For 9 films with (11-20) faces I calculated the mean nearest-neighbour distance and surface energy with PET-OMat-S, using UPET 0.3.1. The results are in the table.

| crystal | crystal structure | film | mean nearest-neighbour distance (Å) | surface energy (J/m²) |
|---|---|---|---|---|
| Ge7C(11-20) | P3m1 | 5.7 Å | 2.287 | 0.46 |
| WMo2C3(11-20) | P-6m2 | 4.3 Å | 2.076 | 3.54 |
| CdPbTe2(11-20) | R-3m | 9.0 Å | 2.888 | 0.11 |
| Si2GeC(11-20) | P6_3mc | 8.6 Å | 2.015 | 0.28 |
| HfTaN2(11-20) | P-6m2 | 4.6 Å | 2.053 | 2.12 |
| BN(11-20) | wurtzite | 5.1 Å | 1.465 | 2.18 |
| MgO(11-20) | wurtzite | 16.5 Å | 1.971 | 1.35 |
| Cd4HgSe4S(11-20) | R3m | 6.4 Å | 2.602 | 0.27 |
| Al2AsP(11-20) | R3m | 17.8 Å | 2.393 | 0.76 |

Crystals with a larger mean nearest-neighbour distance mostly had a lower surface energy. This did not hold for WMo2C3(11-20) compared with MgO(11-20). With a larger mean nearest-neighbour distance of 2.076 Å against 1.971 Å, WMo2C3(11-20) still had a higher surface energy, 3.54 J/m² against 1.35 J/m². I found a further exception in Al2AsP(11-20) compared with Si2GeC(11-20). The mean nearest-neighbour distance of Al2AsP(11-20) was larger (2.393 Å vs. 2.015 Å), but the surface energy of Al2AsP(11-20) was higher (0.76 J/m² vs. 0.28 J/m²). With almost equal mean nearest-neighbour distance, 2.015 Å for Si2GeC(11-20) and 2.053 Å for HfTaN2(11-20), the two still differed clearly in surface energy, 0.28 J/m² against 2.12 J/m². The smallest mean nearest-neighbour distance belonged to BN(11-20) (1.465 Å) and the largest mean nearest-neighbour distance to CdPbTe2(11-20) (2.888 Å).